### A table of volume per atom and lattice parameter c for crystals of the WC type

The table below lists the volume per atom and lattice parameter c of 9 crystals of the WC type, all calculated with PBE in SIESTA 5.4.2.

```
crystal  volume per atom (Å³)   c (Å)
MgTi                    19.26  5.2347
MgAl                    19.51  4.9370
ZrTi                    20.55  4.9167
AgRu                    15.91  4.8490
InAg                    21.42  4.7419
CoPd                    13.36  4.2688
NiPt                    13.62  4.2412
WP                      14.76  3.2222
WN                      10.41  2.9081
```

As a rule of thumb, the lattice parameter c tends to be larger where the volume per atom is larger. There are exceptions. Not all crystals follow this pattern. The volume per atom is larger for InAg (21.42 Å³) than for MgTi (19.26 Å³), whereas the lattice parameter c of InAg (4.7419 Å) is smaller than that of MgTi (5.2347 Å). No crystal here goes above the lattice parameter c of MgTi, which is 5.2347 Å, or below that of WN, which is 2.9081 Å.

Keep in mind that PBE typically overestimates volumes a little, so the densities come out slightly low.